**Crystals of space group P3m1 that contain phosphorus compared by elastic constant C44 and lattice parameter a**

This table covers 14 crystals of space group P3m1 that contain phosphorus. Its columns hold the elastic constant C44 and lattice parameter a, which we obtain from r2SCAN calculations in VASP.

```
crystal    C44 (GPa)  a (Å)
In3SbP2        24.76  4.325
AlInBiP        21.61  4.323
AlInSbP        25.48  4.261
In2AsP         25.73  4.237
Ga2InSbP2      33.69  4.097
AlInAsP        30.94  4.085
Al3SbAsP       36.18  4.079
GaIn2P3        35.02  4.068
Al4SbAs2P      33.36  4.053
Al2GaSbP2      37.83  4.024
AlGa2SbP2      39.44  4.014
Al2GaP3        47.95  3.865
Al2PN          58.87  3.463
AlB2PN2       140.58  2.988
```

- AlB2PN2 has the highest elastic constant C44 in the table, 140.58 GPa, and AlInBiP has the lowest elastic constant C44, 21.61 GPa.
- On the whole, the crystals with the larger lattice parameter a have the lower elastic constant C44.
- The tendency fails for Al3SbAsP against Al4SbAs2P: the lattice parameter a of Al3SbAsP is larger (4.079 Å versus 4.053 Å), and still its elastic constant C44 is higher (36.18 GPa versus 33.36 GPa).
- On average, the elastic constant C44 is 28.18 GPa for the 7 crystals that contain indium and 56.32 GPa for the others.
- Each step down the group lowers the elastic constant C44: AlInAsP 30.94 GPa, AlInSbP 25.48 GPa, AlInBiP 21.61 GPa.